## Crystals of space group P3m1: formation energy, estimated Vickers hardness and elastic constant C12

This table gives the formation energy, estimated Vickers hardness and elastic constant C12 of 11 crystals of space group P3m1 as calculated with PET-OMAD-S in UPET.

| crystal | formation energy (eV/atom) | estimated Vickers hardness (GPa) | C12 (GPa) |
|---|---|---|---|
| GaAlN2 | -1.0481 | 16.0 | 130.8 |
| B3P2N | -0.3096 | 21.8 | 127.7 |
| Al2InN3 | -0.8922 | 12.5 | 109.2 |
| In6AsPN4 | 0.0786 | 4.8 | 73.6 |
| Al4AsP3 | -0.5255 | 5.9 | 60.5 |
| AlGaBP3 | -0.2407 | 8.2 | 56.4 |
| Al3Ga2BAs6 | -0.2022 | 5.8 | 53.0 |
| In2AsP | -0.1917 | 4.1 | 44.5 |
| Si3GeSn2 | 0.1558 | 4.3 | 39.6 |
| Ga3In4BSb8 | 0.0458 | 3.2 | 35.0 |
| AlGaIn2Sb4 | -0.0778 | 3.3 | 32.4 |

Of all crystals in the table, Si3GeSn2 has the highest formation energy, at 0.1558 eV/atom, and GaAlN2 the lowest, at -1.0481 eV/atom. In most pairs of crystals, the one with the higher estimated Vickers hardness has the lower formation energy. The estimated Vickers hardness of B3P2N is higher than that of Al2InN3, 21.8 GPa compared with 12.5 GPa, and still its formation energy is higher: -0.3096 eV/atom for B3P2N, -0.8922 eV/atom for Al2InN3. The comparison of In6AsPN4 with In2AsP shows yet another exception of the same kind. With 4.8 GPa, In6AsPN4 has the higher estimated Vickers hardness (against 4.1 GPa for In2AsP), and still its formation energy, 0.0786 eV/atom, is higher than the -0.1917 eV/atom obtained for In2AsP.